Computed values of density and volume per atom for crystals that contain germanium

Calculations with PBEsol in CP2K give the density and volume per atom listed below for 11 crystals that contain germanium. The mean atomic masses are obtained from the formulas, not from the calculations.

\begin{tabular}{lrrr}
\hline
crystal & density (g/cm³) & volume per atom (Å³) & mean atomic mass (u) \\
\hline
Zr2Si3Ge (C2) & 5.6 & 16.836 & 56.6 \\
Ti5Si3Ge2 (P2/m) & 5.3 & 14.753 & 46.9 \\
Ge3Sn (P3m1) & 5.2 & 26.755 & 84.1 \\
SiGe11 (P3m1) & 4.9 & 23.527 & 68.9 \\
Si4Ge4SnC (Cm) & 4.4 & 20.283 & 53.4 \\
Si2Ge3C (P3m1) & 4.3 & 18.454 & 47.7 \\
Si5Ge3C4 (Pm) & 4.1 & 13.660 & 33.9 \\
Si2GeC (P-4m2) & 3.9 & 15.182 & 35.2 \\
GeSnO4 (C2) & 3.8 & 18.781 & 42.6 \\
Mg2GeSnS6 (R3) & 3.5 & 20.481 & 43.2 \\
Si4GeSnO12 (C2) & 3.3 & 13.671 & 27.5 \\
\hline
\end{tabular}

Among these crystals, the density of Zr2Si3Ge is the highest, at 5.6 g/cm³. That of Si4GeSnO12 is the lowest, at 3.3 g/cm³. The mean atomic mass broadly follows the density: where the density is higher, the mean atomic mass is mostly higher too. The tendency does not hold for every pair. For Si5Ge3C4, the density is higher than for Mg2GeSnS6 (4.1 g/cm³ and 3.5 g/cm³), but the mean atomic mass is lower (33.9 u and 43.2 u). The heavier atoms of Mg2GeSnS6 would by themselves raise its density. Its volume per atom, however, is 20.481 Å³, against 13.660 Å³ for Si5Ge3C4, and this is what makes Mg2GeSnS6 the less dense of the two.